Using UPET 0.3.1 and PET-OMat-S+D3(BJ), we calculated the estimated Vickers hardness and density of 11 crystals that contain nitrogen, and the table that follows lists them for each crystal.

```
crystal        structure  estimated Vickers hardness (GPa)  density (g/cm³)
Si3Ge3N8            R-3m                              31.4             5.41
AlBN2               P3m1                              21.4             3.33
AlN          zinc blende                              19.2             3.26
Si3Ge3N8              R3                              18.3             4.69
Al2Ga9InN12         P31m                              16.3             5.74
Si5GeN8               Pm                              16.3             3.58
AlGa4InN6             R3                              15.1             5.85
AlGa3In2N6          P31m                              13.2             6.03
Ga3In2N5             R3m                              11.9             6.41
Ge3Sn3N8              R3                               8.0             6.15
In5As3N2              C2                               4.8             6.12
```

Crystals with a higher estimated Vickers hardness tend to have a lower density. Contrary to this tendency, Si3Ge3N8 (R-3m) has a higher estimated Vickers hardness than AlN (31.4 GPa against 19.2 GPa), while its density is higher (5.41 g/cm³ against 3.26 g/cm³). If we split the table into the 3 crystals that contain silicon and the remaining ones, the mean estimated Vickers hardness is 22.0 GPa for the first group and 13.7 GPa for the second.